The ionisation energy and minimum direct gap of 9 films with (11-20) faces fill the table below. None of these numbers is measured. GPAW computes them all with PBEsol.

```
crystal         crystal structure    film  ionisation energy (eV)  minimum direct gap (eV)
NaSnN(11-20)               P6_3mc   8.3 Å                     3.5                    0.611
BaAlSiH(11-20)               P3m1  10.8 Å                     3.7                    0.718
ZnPtAs2(11-20)                R3m   4.0 Å                     5.0                    0.632
InBSb2(11-20)                P3m1   4.0 Å                     5.0                    0.677
HgTe(11-20)              wurtzite   9.2 Å                     5.1                    0.892
AlAs(11-20)              wurtzite  16.0 Å                     5.3                    1.580
Cs2BrCl(11-20)               R-3m  10.0 Å                     5.4                    4.028
GaAlAs2(11-20)               P3m1   8.0 Å                     5.4                    1.636
NaInSe2(11-20)               R-3m   4.0 Å                     5.6                    2.256
```

NaInSe2(11-20) has the highest ionisation energy in the table, 5.6 eV, while NaSnN(11-20) has the lowest, 3.5 eV. Crystals with a higher ionisation energy mostly have a larger minimum direct gap as well. Compare ZnPtAs2(11-20) with BaAlSiH(11-20). The ionisation energy is higher for ZnPtAs2(11-20), 5.0 eV against 3.7 eV, and still the minimum direct gap of ZnPtAs2(11-20) is smaller: 0.632 eV against 0.718 eV.